Calculated Poisson's ratio and maximum zone-centre phonon frequency without LO shift for crystals that contain indium

Here you find calculated Poisson's ratio and maximum zone-centre phonon frequency without LO shift for 8 crystals that contain indium. The method is MACE-MPA-0, and the program is MACE. The mean atomic mass does not come from the calculations. You can get it from the formula alone.

```
crystal,structure,Poisson's ratio,mean atomic mass (u),"max. phonon at Γ, no LO shift (cm⁻¹)"
Mg2In2HgBi,Pm,0.42,114.6,176.10
AlGaIn2Se6,Cm,0.33,80.0,250.47
AlIn2AsP2,P3m1,0.32,65.6,411.15
GaInAsN,Pm,0.34,68.4,511.23
GaInAg2O4,P2/m,0.34,58.0,567.84
YScInN3,Pm,0.25,48.5,574.91
Sc2GaInO6,R3,0.31,37.0,612.03
InFeH2O4,Pm,0.27,29.6,2677.53
```

- Crystals with a higher mean atomic mass tend to have a lower maximum zone-centre phonon frequency without LO shift.
- Compare GaInAsN (mean atomic mass 68.4 u, maximum zone-centre phonon frequency without LO shift 511.23 cm⁻¹) with AlIn2AsP2 (mean atomic mass 65.6 u, maximum zone-centre phonon frequency without LO shift 411.15 cm⁻¹). GaInAsN has the higher mean atomic mass, yet the higher maximum zone-centre phonon frequency without LO shift.
- Of the crystals listed, 3 contain oxygen. Their maximum zone-centre phonon frequency without LO shift averages 1285.80 cm⁻¹, against 384.77 cm⁻¹ for the others.
- The maximum zone-centre phonon frequency without LO shift is highest for InFeH2O4 (2677.53 cm⁻¹) and lowest for Mg2In2HgBi (176.10 cm⁻¹).